Crystals that contain indium: Fermi velocity and density of states near the Fermi level

We ran r2SCAN calculations in VASP for 13 crystals that contain indium. The table shows the resulting Fermi velocity and density of states near the Fermi level. We did not relax the structures with the same method. The relaxation was done before, with PBEsol. Note the difference: the mean atomic mass is not computed. It is fixed by the formula.

```
crystal           mean atomic mass (u)  mean Fermi velocity (×10⁵ m/s)  DOS within 0.2 eV of the Fermi level (states/eV per atom)
GaInTeSe (P3m1)                   97.8                           6.757                                                      0.279
AlIn (R-3m)                       70.9                          14.698                                                      0.403
InAgSi (I4mm)                     83.6                          10.930                                                      0.383
InAuSi (I4mm)                    113.3                          10.971                                                      0.399
YInAu2 (Heusler)                 149.4                           8.815                                                      0.390
In3Ag (I4/mmm)                   113.1                          13.252                                                      0.388
In2SbN (P3m1)                     91.4                           4.634                                                      0.353
InPN2 (P3m1)                      43.5                           5.204                                                      0.208
In3Cu (C2/m)                     102.0                          11.072                                                      0.344
In3Au (Pmm2)                     135.4                          13.024                                                      0.406
GaInTe2 (R-3m)                   109.9                           9.248                                                      0.413
InAuS2 (P3m1)                     94.0                           3.881                                                      0.160
InAuTe2 (P3m1)                   141.7                           3.357                                                      0.194
```

Of all crystals in the table, AlIn has the highest Fermi velocity (14.698 ×10⁵ m/s). InAuTe2 has the lowest Fermi velocity (3.357 ×10⁵ m/s). As a rule, a higher density of states near the Fermi level comes with a higher Fermi velocity. There may be exceptions. Not all crystals follow it. GaInTe2 has a higher density of states near the Fermi level than In3Ag, 0.413 states/eV per atom versus 0.388 states/eV per atom. Its Fermi velocity, however, is lower: 9.248 ×10⁵ m/s versus 13.252 ×10⁵ m/s. Likewise, YInAu2 does not follow the trend when set against In3Cu. Its density of states near the Fermi level is higher (0.390 states/eV per atom versus 0.344 states/eV per atom). But its Fermi velocity is lower (8.815 ×10⁵ m/s versus 11.072 ×10⁵ m/s).